Films that contain cobalt, calculated work function and density of states near the Fermi level

For 11 films that contain cobalt we have calculated the work function and density of states near the Fermi level with r2SCAN, and the runs were done in VASP. The results are tabulated below. Before these calculations, all structures were relaxed with PBE.

| crystal | crystal structure | film | work function (eV) | DOS within 0.2 eV of the Fermi level (states/eV per atom) |
|---|---|---|---|---|
| CoRuSi2(100) | – | 9 Å, Ru at the surface | 4.413 | 0.44 |
| Al6Co(010) | Immm | 5.6 Å | 4.440 | 0.49 |
| MnCoPd2(110) | Pmmm | 6.7 Å | 4.568 | 0.57 |
| SrCo2As2(101) | I4/mmm | 11.1 Å | 4.310 | 0.76 |
| CoNiCu(010) | Imm2 | 7.2 Å | 4.493 | 0.76 |
| Al3CoNiAg(11-20) | P3m1 | 4.2 Å | 4.631 | 0.79 |
| NbAlCo2(110) | P4/mmm | 5.9 Å | 4.370 | 0.80 |
| Co5Ru(001) | P2/m | 12.4 Å | 5.068 | 0.84 |
| TiCoSi(100) | Pnma | 12.2 Å | 4.893 | 0.86 |
| FeCoNi2(110) | Pmm2 | 6.1 Å | 4.957 | 0.90 |
| CoNiSi(100) | Pmn2_1 | 7.4 Å | 4.946 | 1.02 |

Of the crystals listed, Co5Ru(001) has the largest work function, at 5.068 eV, whilst SrCo2As2(101) has the smallest, at 4.310 eV. By and large, the work function rises with the density of states near the Fermi level. Crystals whose density of states near the Fermi level is higher tend to have a work function that is larger. Compare NbAlCo2(110) and MnCoPd2(110). Although NbAlCo2(110) has the higher density of states near the Fermi level (0.80 states/eV per atom, with 0.57 states/eV per atom for MnCoPd2(110)), its work function is smaller, at 4.370 eV against 4.568 eV. Another pair that goes against the trend is SrCo2As2(101) and Al6Co(010). The density of states near the Fermi level of SrCo2As2(101) is higher (0.76 states/eV per atom vs 0.49 states/eV per atom), but its work function of 4.310 eV is smaller than the 4.440 eV of Al6Co(010).